The following table gives calculated values of the Fermi velocity, lattice parameter a and formation energy for 6 crystals of space group F-43m that contain tin. All calculations were carried out with SCAN in VASP 6.6.1.

```
crystal   mean Fermi velocity (×10⁵ m/s)  a (Å)  formation energy (eV/atom)
MgCdAuSn                          10.435  6.890                      -0.108
AgPd2Sn                            9.911  6.430                      -0.255
AgAu2Sn                            9.742  6.687                       0.008
MgAgAuSn                           9.168  6.691                      -0.244
Ni2AgSn                            6.216  6.130                       0.158
Co2AgSn                            2.884  6.222                       0.342
```

Where the lattice parameter a was larger, the Fermi velocity was mostly higher too. This did not hold for MgAgAuSn and AgPd2Sn. The lattice parameter a of MgAgAuSn was larger (6.691 Å against 6.430 Å), while its Fermi velocity was lower (9.168 ×10⁵ m/s against 9.911 ×10⁵ m/s). Averaged over the 3 crystals that contain gold, the lattice parameter a came to 6.756 Å, against 6.261 Å for the remaining crystals.